I calculated the effective hole mass, volume per atom, lattice parameter c and density of 7 crystals of space group R32 with TPSS. The program used was VASP. The results are collected in the table.

\begin{tabular}{lrrrr}
\hline
crystal & hole mass (mₑ) & volume per atom (Å³) & c (Å) & density (g/cm³) \\
\hline
ZrIn2PbO6 & 1.98 & 13.70 & 13.9895 & 7.56 \\
ZrAl2PbO6 & 1.21 & 10.49 & 12.9046 & 7.10 \\
Sc2ZrPbO6 & 3.00 & 12.91 & 13.8487 & 6.23 \\
ScInO3 & 1.42 & 12.50 & 14.5537 & 5.52 \\
Sc5AlN6 & 0.38 & 12.97 & 13.4625 & 3.58 \\
Mg6As2PBr3 & 0.55 & 25.84 & 16.3339 & 3.03 \\
Mg6AsP2Br3 & 0.60 & 25.35 & 16.2293 & 2.85 \\
\hline
\end{tabular}

- The effective hole mass ranges from 0.38 mₑ for Sc5AlN6 to 3.00 mₑ for Sc2ZrPbO6.
- The density and the effective hole mass seem to rise together. There may be exceptions to this.
- Comparing Sc5AlN6 and Mg6AsP2Br3 shows an exception. The density is higher for Sc5AlN6 (3.58 g/cm³) than for Mg6AsP2Br3 (2.85 g/cm³). The effective hole mass, however, is smaller for Sc5AlN6 (0.38 mₑ) than for Mg6AsP2Br3 (0.60 mₑ).
- The mean effective hole mass differs between two groups. It is 1.90 mₑ for the 4 crystals that contain oxygen. It is 0.51 mₑ for the others.